## Computed band gap, mean nearest-neighbour distance and maximum zone-centre phonon frequency without LO shift of crystals that contain strontium

WC calculations in SIESTA 5.4.2 gave the band gap, mean nearest-neighbour distance and maximum zone-centre phonon frequency without LO shift listed here for 9 crystals that contain strontium.

| crystal | structure | band gap (eV) | mean nearest-neighbour distance (Å) | max. phonon at Γ, no LO shift (cm⁻¹) |
|---|---|---|---|---|
| SrCaPBr | P4/mmm | 0.00 | 2.9326 | 213.19 |
| SrSi2 | P4_332 | 0.00 | 2.6724 | 424.59 |
| SrGaCuP2 | I-4m2 | 0.00 | 2.5943 | 304.73 |
| CsSrF3 | cubic perovskite | 6.40 | 2.5657 | 369.22 |
| SrCdF4 | P4/mmm | 4.05 | 2.3931 | 382.39 |
| SrHfO3 | cubic perovskite | 3.64 | 2.2200 | 604.36 |
| Sr2HfSnO6 | I4/m | 3.91 | 2.1662 | 793.07 |
| SrTiO3 | cubic perovskite | 1.80 | 2.1110 | 543.29 |
| SrC2 | P-1 | 1.40 | 1.7774 | 1835.21 |

In most pairs of crystals, the one with the higher maximum zone-centre phonon frequency without LO shift had the smaller mean nearest-neighbour distance. The comparison of SrSi2 with CsSrF3 ran the other way. With 424.59 cm⁻¹ against 369.22 cm⁻¹, SrSi2 had the higher maximum zone-centre phonon frequency without LO shift, yet its mean nearest-neighbour distance of 2.6724 Å was larger than the 2.5657 Å of CsSrF3. The mean nearest-neighbour distance ranged from 1.7774 Å for SrC2 to 2.9326 Å for SrCaPBr. It remains open from these calculations whether all the crystals can be made. Several are only hypothetical.